Computed band gaps for crystals that contain tin

Runs in VASP 6.6.1 with G0W0@PBE gave the band gaps of the 9 crystals that contain tin listed in the table. Geometry: relaxed with PBE prior to the calculations recorded here. Mean atomic masses were taken from the formulas, not from the calculations.

```
crystal     structure  mean atomic mass (u)  band gap (eV)
Ti2SnO6          C222                    34           5.54
CdSi2SnO7          C2                    36           4.62
ZrHfSnO6         P3m1                    54           3.55
BaTi2SnO6        P4mm                    45           2.87
CaSnO2            R3m                    48           2.62
SnC7            P-43m                    25           2.42
ZnSnO3            R32                    46           2.38
SiSnC2          P-4m2                    43           1.68
Si2GeSn3C6         Cm                    46           1.55
```

No clear tendency linked the band gap to the mean atomic mass among these crystals. The largest band gap in the table was found for Ti2SnO6, at 5.54 eV. The smallest band gap was that of Si2GeSn3C6, at 1.55 eV. The mean band gap was 3.60 eV among the 6 crystals that contain oxygen and 1.88 eV among the rest.

Calculations like these do not tell whether a crystal can be made. Some of the crystals listed exist only on paper.